Using MACE-MPA-0 within MACE, we calculated the maximum zone-centre phonon frequency without LO shift and mean nearest-neighbour distance of 16 crystals that contain aluminium. The results are collected in the table. The mean atomic mass is fixed by the chemical formula and therefore does not depend on the calculations. It should be borne in mind that such calculations do not indicate whether every crystal listed can be made. Some are known only on paper.

```
crystal	structure	mean atomic mass (u)	max. phonon at Γ, no LO shift (cm⁻¹)	mean nearest-neighbour distance (Å)
La2YAlO6	Fm-3m	49.0	785.18	2.1024
LaYAl2O6	I-42m	37.8	737.59	2.0156
Ca2AlAuO4	P4/mmm	46.0	686.95	2.1633
Ce2AlRuO6	I4/m	50.4	685.30	2.0119
Sc6AlGaN8	Pmm2	29.9	644.42	2.1818
NaMgAlSe3	C2/c	51.9	420.51	2.4873
Al4As3P	I-42m	45.5	380.11	2.4196
Al3Pt4Ir	P3m1	131.7	368.95	2.5498
Al2CoNi	Pmn2_1	42.9	362.04	2.4365
TiTaAl3Co	Amm2	61.4	351.52	2.6843
TiAlCoRh	P4mm	59.2	351.52	2.5591
AlGaSbAs	Pmm2	73.3	307.13	2.5480
Al4CuAu	Cccm	61.4	293.54	2.6167
AlRh2	I4/mmm	77.6	286.51	2.5510
AlGaPbTe4	I222	116.3	281.68	2.7824
Hf3Ti3Al2Ni	Amm2	88.0	280.17	2.6714
```

Of all entries, La2YAlO6 shows the highest maximum zone-centre phonon frequency without LO shift, 785.18 cm⁻¹, whereas the maximum zone-centre phonon frequency without LO shift of Hf3Ti3Al2Ni, 280.17 cm⁻¹, is the lowest. In general, the maximum zone-centre phonon frequency without LO shift is lower where the mean nearest-neighbour distance is larger, although the relation is not strict. This tendency is not without exceptions. Although TiTaAl3Co has the larger mean nearest-neighbour distance (2.6843 Å against 2.5510 Å for AlRh2), its maximum zone-centre phonon frequency without LO shift of 351.52 cm⁻¹ is higher than that of AlRh2, 286.51 cm⁻¹. The mean maximum zone-centre phonon frequency without LO shift is 723.75 cm⁻¹ for the 4 crystals that contain oxygen and 360.68 cm⁻¹ for all others.